The table below lists the density of states near the Fermi level and maximum shift of a host atom of 12 point defects in crystals that contain nickel, all calculated with PBEsol in VASP.

| crystal | crystal structure | defect | DOS within 0.4 eV of the Fermi level (states/eV per atom) | max. shift of a host atom (Å) |
|---|---|---|---|---|
| BaAl9FeNi | P-6m2 | Al interstitial, cell of 25 atoms | 0.3 | 2.381 |
| NiSi2 | fluorite | Si interstitial, cell of 25 atoms | 0.3 | 0.325 |
| Co2NiRuSi8 | I4/mmm | Si vacancy, cell of 23 atoms | 0.4 | 0.191 |
| NiSe | R3m | Se vacancy, cell of 29 atoms | 0.6 | 0.128 |
| Al4Ni | I4/m | Al-on-Ni antisite, cell of 30 atoms | 0.4 | 0.120 |
| Al3Ni4Sn | Im-3m | Al-on-Ni antisite, cell of 32 atoms | 0.3 | 0.112 |
| NiB | Cmcm | B vacancy, cell of 23 atoms | 0.3 | 0.090 |
| FeNiB2 | Amm2 | B vacancy (site 2 of 2), cell of 23 atoms | 0.5 | 0.069 |
| ZrZnNi4 | F-43m | Zn-on-Ni antisite, cell of 24 atoms | 0.7 | 0.067 |
| CoNiPt | I4mm | Ni-on-Co antisite, cell of 27 atoms | 1.2 | 0.046 |
| Fe3Ni5Pt4 | Cmmm | Fe-on-Ni antisite (next to 4 Fe, 6 Ni and 2 Pt), cell of 24 atoms | 0.9 | 0.010 |
| CoNi | P4/mmm | Co-on-Ni antisite, cell of 32 atoms | 1.1 | 0.009 |

There is a general tendency for the maximum shift of a host atom to be smaller where the density of states near the Fermi level is higher, with some exceptions. The trend breaks for the Si vacancy in Co2NiRuSi8 relative to the Al-on-Ni antisite in Al3Ni4Sn, where a higher density of states near the Fermi level (0.4 states/eV per atom rather than 0.3 states/eV per atom) comes with a maximum shift of a host atom that is larger, namely 0.191 Å rather than 0.112 Å. Of all the entries, the Al interstitial in BaAl9FeNi shows the largest maximum shift of a host atom (2.381 Å) and the Co-on-Ni antisite in CoNi the smallest (0.009 Å).